# Crystals that contain silicon: volume per atom and density of states near the Fermi level

The table lists volume per atom and density of states near the Fermi level for 7 crystals that contain silicon, all calculated with PBE in the unnamed plane-wave code.

```json
[
  {"crystal": "SiSn", "structure": "P-6m2", "volume per atom (Å³)": 27.55, "DOS within 0.2 eV of the Fermi level (states/eV per atom)": 0.30},
  {"crystal": "Zr2TaNbSi4", "structure": "Pmmm", "volume per atom (Å³)": 16.93, "DOS within 0.2 eV of the Fermi level (states/eV per atom)": 0.48},
  {"crystal": "PtIr3Si3Ge", "structure": "Pm", "volume per atom (Å³)": 15.07, "DOS within 0.2 eV of the Fermi level (states/eV per atom)": 0.25},
  {"crystal": "Co2PtSi6", "structure": "Immm", "volume per atom (Å³)": 13.94, "DOS within 0.2 eV of the Fermi level (states/eV per atom)": 0.30},
  {"crystal": "VPtRu3Si5", "structure": "P4mm", "volume per atom (Å³)": 13.07, "DOS within 0.2 eV of the Fermi level (states/eV per atom)": 0.39},
  {"crystal": "Mn4SiGe3", "structure": "R3", "volume per atom (Å³)": 13.04, "DOS within 0.2 eV of the Fermi level (states/eV per atom)": 0.60},
  {"crystal": "MnSi2", "structure": "I4/mcm", "volume per atom (Å³)": 12.54, "DOS within 0.2 eV of the Fermi level (states/eV per atom)": 0.62}
]
```

The highest density of states near the Fermi level in the table belongs to MnSi2 (0.62 states/eV per atom), the lowest density of states near the Fermi level to PtIr3Si3Ge (0.25 states/eV per atom). Sorting by volume per atom roughly reverses the order by density of states near the Fermi level, with a larger volume per atom usually meaning a lower density of states near the Fermi level.

Compared with Co2PtSi6, Zr2TaNbSi4 has a larger volume per atom, 16.93 Å³ against 13.94 Å³, and nevertheless a higher density of states near the Fermi level, 0.48 states/eV per atom against 0.30 states/eV per atom. Similar volume per atom does not mean similar density of states near the Fermi level here. VPtRu3Si5 (13.07 Å³) and Mn4SiGe3 (13.04 Å³) reach 0.39 states/eV per atom and 0.60 states/eV per atom respectively.